## A look at minimum optical phonon frequency, density, maximum zone-centre phonon frequency without LO shift and mean nearest-neighbour distance in crystals that contain magnesium

The following table brings together 15 crystals that contain magnesium, with minimum optical phonon frequency, density, maximum zone-centre phonon frequency without LO shift and mean nearest-neighbour distance for each, as calculated with MACE-MPA-0 in the program MACE 0.3.16.

<table>
<tr><th>crystal</th><th>min. optical phonon at Γ (cm⁻¹)</th><th>density (g/cm³)</th><th>max. phonon at Γ, no LO shift (cm⁻¹)</th><th>mean nearest-neighbour distance (Å)</th></tr>
<tr><td>Mg2InAgSe4 (Cm)</td><td>29</td><td>4.339</td><td>275.2</td><td>2.60</td></tr>
<tr><td>MgP2O6 (P4_2/mnm)</td><td>157</td><td>4.090</td><td>969.0</td><td>1.74</td></tr>
<tr><td>Mg3HgO4 (Cmmm)</td><td>87</td><td>6.367</td><td>555.5</td><td>2.15</td></tr>
<tr><td>MgZn2HgO4 (Pm)</td><td>37</td><td>6.358</td><td>506.1</td><td>2.03</td></tr>
<tr><td>MgHfO3 (I4/mcm)</td><td>-282</td><td>6.705</td><td>911.6</td><td>2.11</td></tr>
<tr><td>Mg4ZnS5 (C2/m)</td><td>63</td><td>3.063</td><td>314.3</td><td>2.59</td></tr>
<tr><td>Mg2Al3GaO8 (C2/m)</td><td>159</td><td>3.950</td><td>721.2</td><td>1.87</td></tr>
<tr><td>Mg2GaCuTe4 (I-42m)</td><td>55</td><td>4.563</td><td>254.1</td><td>2.69</td></tr>
<tr><td>MgCu6O4 (P6_3mc)</td><td>-108</td><td>6.081</td><td>534.3</td><td>2.00</td></tr>
<tr><td>Ba4MgZr5O15 (Cmmm)</td><td>-214</td><td>5.573</td><td>818.9</td><td>2.24</td></tr>
<tr><td>Y2MgTe4 (P-6m2)</td><td>35</td><td>4.123</td><td>250.9</td><td>2.88</td></tr>
<tr><td>MgZn3O4 (P-4m2)</td><td>103</td><td>4.774</td><td>568.0</td><td>2.00</td></tr>
<tr><td>Ca2MgO3 (P-3m1)</td><td>156</td><td>3.356</td><td>545.4</td><td>2.31</td></tr>
<tr><td>Mg3Pd3P4 (P-43m)</td><td>69</td><td>4.419</td><td>312.8</td><td>2.48</td></tr>
<tr><td>MgAl3 (Cmmm)</td><td>89</td><td>2.451</td><td>287.6</td><td>2.89</td></tr>
</table>

Broadly speaking, a larger mean nearest-neighbour distance goes hand in hand with a lower maximum zone-centre phonon frequency without LO shift in this table. Ba4MgZr5O15 and MgCu6O4 go against the tendency: Ba4MgZr5O15 has the larger mean nearest-neighbour distance of the two (2.24 Å against 2.00 Å), while its maximum zone-centre phonon frequency without LO shift is higher (818.9 cm⁻¹ against 534.3 cm⁻¹). With a mean nearest-neighbour distance of 2.15 Å for Mg3HgO4 and 2.11 Å for MgHfO3, the two crystals are nearly matched, but their maximum zone-centre phonon frequency without LO shift is not, at 555.5 cm⁻¹ and 911.6 cm⁻¹. In the table of phonon frequencies, a negative entry is the usual way of writing an imaginary frequency, and its presence tells us that the structure is not stable in this form.